**Calculated Fermi velocities for crystals of space group P4/mmm**

Here we look at 9 crystals of space group P4/mmm. Their Fermi velocities were calculated with PBE in FLEUR MaX-R8.1 and are given in the table. Before these calculations, the structures were relaxed with a different method, LDA. The mean atomic mass simply follows from each formula and does not come from the calculations.

| crystal | mean Fermi velocity (×10⁵ m/s) | mean atomic mass (u) |
|---|---|---|
| Fe2CoNi | 2.43 | 57 |
| LaScN2 | 2.89 | 53 |
| FeCo2Ni | 2.95 | 58 |
| NiPt | 3.27 | 127 |
| In2CoNi | 4.78 | 87 |
| AlCuPt2 | 6.04 | 120 |
| HgCdTe2 | 6.99 | 142 |
| TaNbC2 | 8.82 | 74 |
| HgPd | 9.96 | 154 |

- The mean atomic mass and the Fermi velocity mostly rise together here.
- The tendency does not hold everywhere. Compare NiPt and TaNbC2: the mean atomic mass is 127 u for NiPt and 74 u for TaNbC2, while the Fermi velocity is 3.27 ×10⁵ m/s for NiPt and 8.82 ×10⁵ m/s for TaNbC2, so the Fermi velocity of NiPt is lower.
- HgPd has the highest Fermi velocity here, 9.96 ×10⁵ m/s, while Fe2CoNi has the lowest Fermi velocity, 2.43 ×10⁵ m/s.